The table covers 14 crystals that contain oxygen. Its columns give the density and mean nearest-neighbour distance, computed with PET-OMat-S+D3(BJ) in UPET 0.3.1. One column is different: the mean atomic mass is taken from the formula, not from the calculations.

```
crystal     structure  mean atomic mass (u)  density (g/cm³)  mean nearest-neighbour distance (Å)
Zr3SiO8          P2/m                  35.8            5.109                               1.9631
TaNb2AsO10       Amm2                  43.0            4.397                               1.8291
Mg2HfGeO6          R3                  39.6            6.187                               1.9657
TaNbAg2O6          R3                  58.6            7.904                               2.0389
Si2GeO6            C2                  25.0            3.195                               1.6426
Ba3SrO4         Pm-3m                  70.5            5.679                               2.7413
Ca2TiMn2O8       C2/m                  28.1            3.897                               1.9732
TiZn2SnO6          R3                  39.3            5.962                               1.9624
CaMg2HgO4         R3m                  44.2            6.254                               2.2312
VPO5           P4/nmm                  23.1            3.248                               1.5645
H10C15O2          P-1                   8.2            1.509                               1.1587
TaNb2VO10        Amm2                  41.3            4.105                               1.8352
MgSb2O6      P4_2/mnm                  40.4            5.873                               2.0083
Cu2O            Pn-3m                  47.7            6.259                               1.8336
```

- Here mean atomic mass and mean nearest-neighbour distance mostly rise together. A higher mean atomic mass usually comes with a larger mean nearest-neighbour distance.
- TaNb2AsO10 and Ca2TiMn2O8 break the pattern. With 43.0 u against 28.1 u, TaNb2AsO10 has the higher mean atomic mass. Its mean nearest-neighbour distance of 1.8291 Å is smaller than the 1.9732 Å of Ca2TiMn2O8.
- Ba3SrO4 has the largest mean nearest-neighbour distance in the table, at 2.7413 Å. H10C15O2 has the smallest mean nearest-neighbour distance, at 1.1587 Å.